Table of minimum optical phonon frequency and elastic constant C44 for crystals of space group R-3m

The table below lists the minimum optical phonon frequency and elastic constant C44 of 11 crystals of space group R-3m, calculated with PET-OMat-S in UPET.

```
crystal	min. optical phonon at Γ (cm⁻¹)	C44 (GPa)
PdRuSi4	59.3	20.55
Co3Ni3Cu2	94.3	31.98
Mg2SbBr	-55.9	3.05
CrCo3	104.7	89.27
ZnSnSe2	-51.0	19.22
Al2Co2Ag	52.7	47.24
InCo3PbS2	59.7	44.71
CeY	56.0	20.88
GaFe3Bi	66.1	43.36
Sn5Te4Se	-33.9	37.17
Zr3Mo2N5	103.7	178.77
```

The elastic constant C44 ranges from 3.05 GPa for Mg2SbBr to 178.77 GPa for Zr3Mo2N5. Crystals with a higher minimum optical phonon frequency generally have a higher elastic constant C44 as well, although the trend is not without exceptions.

Co3Ni3Cu2 and Al2Co2Ag go against this tendency. Co3Ni3Cu2 has the higher minimum optical phonon frequency (94.3 cm⁻¹ against 52.7 cm⁻¹), yet its elastic constant C44 is lower (31.98 GPa against 47.24 GPa). A near-identical minimum optical phonon frequency, 104.7 cm⁻¹ for CrCo3 and 103.7 cm⁻¹ for Zr3Mo2N5, does not bring a similar elastic constant C44. The values are 89.27 GPa and 178.77 GPa.

Should any phonon frequency in the table be negative, it is to be read as imaginary, and the structure is then not stable in this form.